# Computed volume per atom and density for crystals that contain iodine

We calculated the volume per atom and density of 15 crystals that contain iodine with PBE, using VASP, and collected the results in the table.

| crystal | structure | volume per atom (Å³) | density (g/cm³) |
|---|---|---|---|
| W2IF | P4/mmm | 17.4 | 12.2 |
| CdI | CsCl type | 31.3 | 6.3 |
| Na4IN | F-43m | 24.8 | 2.6 |
| AgI | zinc blende | 36.3 | 5.4 |
| PtICl | P-1 | 42.5 | 4.7 |
| NaI | R-3m | 34.8 | 3.6 |
| B3I2 | P4mm | 19.2 | 5.0 |
| B3I | I4/mmm | 14.6 | 4.5 |
| K2ICl | R-3m | 39.0 | 2.6 |
| Cd3I2 | P-3m1 | 42.5 | 4.6 |
| AgI2 | P6/mmm | 36.1 | 5.5 |
| NaI | CsCl type | 33.6 | 3.7 |
| Fe2I | P6/mmm | 18.4 | 7.2 |
| Na4IN | P2/m | 30.2 | 2.1 |
| NaI | Imm2 | 34.6 | 3.6 |

Compare the density and volume per atom columns: no clear pattern links them. We get density from two numbers: the mean atomic mass in u and the volume per atom in Å³. Dividing the first by the second and multiplying by 1.6605 gives g/cm³.